### Point defects in crystals that contain cadmium: change in volume per atom and distance to the site's neighbours

The table below gives the change in volume per atom and distance to the site's neighbours of 14 point defects in crystals that contain cadmium, calculated with PBEsol in VASP 6.6.1.

```
crystal     crystal structure                      defect  change in volume (%)  mean distance to neighbours (Å)
TiCdH3F3                 Pmmm                     16.7% O                 -1.97                           1.6745
MgZnCd2O4                P3m1  Ga-doped, cell of 32 atoms                 -1.71                           1.8760
MgZn2CdO4                Amm2  Ni-doped, cell of 32 atoms                 -0.38                           1.9569
Cd2SeS                  P-4m2   N-doped, cell of 24 atoms                 -4.76                           2.1629
BeCd3SeS3                 R3m  Cl-doped, cell of 32 atoms                  0.80                           2.1957
Cd4Se3S                   R3m  Ga-doped, cell of 32 atoms                 -0.33                           2.4384
CdHg5SeS5                P3m1   P-doped, cell of 36 atoms                 -0.15                           2.4447
Cr2CdSe4               spinel                    12.5% Ti                  0.89                           2.5704
CdTe              zinc blende   W-doped, cell of 32 atoms                 -0.61                           2.6114
Zn2CdTeS2                P3m1  Sb-doped, cell of 36 atoms                  1.30                           2.6239
Cd5HgTe3S3               P3m1  Sb-doped, cell of 36 atoms                 -0.24                           2.7385
CdSnP2                    R3m                    7.14% Te                  2.95                           2.7940
ZnCdPt2                P4/mmm  Sn-doped, cell of 32 atoms                  0.32                           2.8821
ZnCd6Te7                   Cm                    16.7% In                  2.75                           2.9197
```

Of the crystals in the table, CdSnP2 with 7.14% Te has the largest change in volume per atom, at 2.95 %, and N-doped Cd2SeS has the smallest change in volume per atom, at -4.76 %. There is a general tendency for the change in volume per atom to be larger where the distance to the site's neighbours is larger. An exception can be seen in W-doped CdTe, whose distance to the site's neighbours (2.6114 Å) is larger than that of Cl-doped BeCd3SeS3 (2.1957 Å), while its change in volume per atom (-0.61 %) is smaller than that of Cl-doped BeCd3SeS3 (0.80 %). N-doped Cd2SeS and Cl-doped BeCd3SeS3 have nearly the same distance to the site's neighbours (2.1629 Å and 2.1957 Å) but clearly different values of change in volume per atom (-4.76 % and 0.80 %).